Here are 7 films with (0001) faces. For each one we give the mean nearest-neighbour distance, surface energy and maximum atomic spin moment, calculated with PBEsol in GPAW.

```
crystal      crystal structure    film  mean nearest-neighbour distance (Å)  surface energy (J/m²)  max. spin moment of an atom (μB)
CrSn2(0001)             P6_222   7.4 Å                               2.8177                  0.588                             3.077
Cr2CN(0001)              P-3m1   8.1 Å                               1.8856                  0.757                             0.000
VGe2(0001)              P6_222   8.8 Å                               2.5255                  1.765                             1.205
Mn3Sn(0001)           P6_3/mmc   6.4 Å                               2.5337                  1.963                             2.245
CoNi2(0001)              P-3m1  18.0 Å                               2.4375                  2.219                             1.756
VSi2(0001)              P6_422  10.6 Å                               2.4712                  2.400                             0.961
Co3W(0001)            P6_3/mmc   4.0 Å                               2.3763                  3.006                             0.781
```

In most cases a larger mean nearest-neighbour distance goes with a larger maximum atomic spin moment. Take VGe2(0001) and CoNi2(0001). The mean nearest-neighbour distance of VGe2(0001) is larger, 2.5255 Å against 2.4375 Å. But its maximum atomic spin moment is smaller, 1.205 μB against 1.756 μB. CrSn2(0001) has the largest maximum atomic spin moment in the table, at 3.077 μB. Cr2CN(0001) has the smallest maximum atomic spin moment, at 0.000 μB.